## Point defects in crystals that contain silicon: change in volume per atom and distance to the site's neighbours

The change in volume per atom and distance to the site's neighbours shown for these 8 point defects in crystals that contain silicon come from PBEsol calculations run in GPAW.

| crystal | crystal structure | defect | change in volume (%) | mean distance to neighbours (Å) |
|---|---|---|---|---|
| Si7C | P-43m | N-doped, cell of 32 atoms | -1.9 | 1.783 |
| WMoSi2Ge2 | P4mm | V-doped, cell of 24 atoms | -0.6 | 2.630 |
| SiGeSn | P3m1 | Al-doped, cell of 24 atoms | 0.1 | 2.544 |
| Si2GeN4 | P2_1/m | C-doped, cell of 28 atoms | 1.2 | 1.846 |
| SiGe | R3m | In-doped, cell of 30 atoms | 1.8 | 2.546 |
| Si3Ge2C | P3m1 | 16.7% Ga, +2.25% biaxial strain in the (0001) plane | 1.9 | 2.287 |
| Si3Ge5Sn2 | Cm | Sb-doped, cell of 30 atoms | 2.5 | 2.658 |
| Si3N4 | P6_3/m | 12.5% O | 2.6 | 1.826 |

The distance to the site's neighbours does not follow the change in volume per atom in any clear way here.